For 13 crystals that contain iron, we calculate the densities of states near the Fermi level with PW91, running the calculations in GPAW 26.7.0, and collect the results in the table below. A prior relaxation with PBEsol fixes the crystal structures used here. One column, the mean atomic mass, stands apart: the formula determines it, not the calculations.

| crystal | mean atomic mass (u) | DOS within 0.2 eV of the Fermi level (states/eV per atom) |
|---|---|---|
| MnFe3 (P-6m2) | 55.6 | 1.23 |
| Ba2FeWO6 (Fm-3m) | 61.0 | 0.22 |
| CrFeRh4Ge2 (R-3m) | 83.1 | 0.90 |
| FePd3 (C2/m) | 93.8 | 0.91 |
| Sr2VFeO6 (P4/mmm) | 37.8 | 0.27 |
| BiFeO3 (cubic perovskite) | 62.6 | 0.55 |
| SrFe2As2 (I4/mmm) | 69.8 | 0.57 |
| Fe3C2F (P-4m2) | 35.1 | 0.62 |
| MnFeNi (P3m1) | 56.5 | 1.26 |
| Fe3Ni2 (C2/m) | 57.0 | 1.12 |
| Li2Fe2CS (P4mm) | 28.3 | 0.50 |
| FeNi3 (Cu3Au type) | 58.0 | 0.73 |
| MgFeGe (P-62m) | 50.9 | 0.71 |

The highest density of states near the Fermi level belongs to MnFeNi (1.26 states/eV per atom) and the lowest to Ba2FeWO6 (0.22 states/eV per atom). This set of crystals reveals no clear connection between the density of states near the Fermi level and the mean atomic mass.